The values in this table were calculated, not taken from elsewhere: minimum direct gaps for 6 crystals that contain platinum, from PBE0 runs in VASP 6.6.1. The structures were not relaxed in these runs, as that had already been done with r2SCAN. The mean atomic mass did not need a calculation and simply followed from the chemical formula.

| crystal | structure | mean atomic mass (u) | minimum direct gap (eV) |
|---|---|---|---|
| La4PtO8 | Cmmm | 67.6 | 4.40 |
| Cs2PtCl3F3 | Fmm2 | 69.4 | 4.32 |
| Cs2PtBr3F3 | Fmm2 | 84.2 | 3.70 |
| Hf2Pt2SeS7 | Cm | 87.5 | 2.52 |
| Cs2PtI3F3 | Fmm2 | 99.8 | 2.27 |
| NbTlPt | half-Heusler | 164.1 | 1.77 |

Ordering the table by mean atomic mass gave precisely the reverse sequence of ordering it by minimum direct gap. Down one group, the minimum direct gap decreased at each step, as the series Cs2PtCl3F3 4.32 eV, Cs2PtBr3F3 3.70 eV, Cs2PtI3F3 2.27 eV showed. Whether all of these crystals can be made was not something the calculations could show, and a few exist only on paper.